The table lists mean nearest-neighbour distance and surface energy for 9 films with (11-20) faces that contain nitrogen, all calculated at the PET-OMat-S level with UPET.

| crystal | crystal structure | film | mean nearest-neighbour distance (Å) | surface energy (J/m²) |
|---|---|---|---|---|
| Ba3NaN(11-20) | P6_3/mmc | 8.3 Å | 3.007 | 0.1 |
| ZrHf3N4(11-20) | R-3m | 4.8 Å | 2.200 | 2.4 |
| GaInSbN(11-20) | R3m | 7.8 Å | 2.166 | 0.2 |
| HfTaN2(11-20) | P-6m2 | 9.1 Å | 2.139 | 2.1 |
| GaIn3AsN3(11-20) | P3m1 | 3.6 Å | 2.069 | 0.4 |
| Nb2CN(11-20) | P3m1 | 8.1 Å | 2.032 | 1.4 |
| ZrV2CN2(11-20) | P3m1 | 4.5 Å | 1.987 | 2.2 |
| MgAl2N2(11-20) | R-3m | 6.1 Å | 1.911 | 1.7 |
| AlBSbN(11-20) | R3m | 8.5 Å | 1.797 | 0.4 |

At 2.4 J/m², the surface energy of ZrHf3N4(11-20) is the highest in the set, while Ba3NaN(11-20) sits at the bottom with 0.1 J/m². Here the surface energy gives no useful hint about the mean nearest-neighbour distance.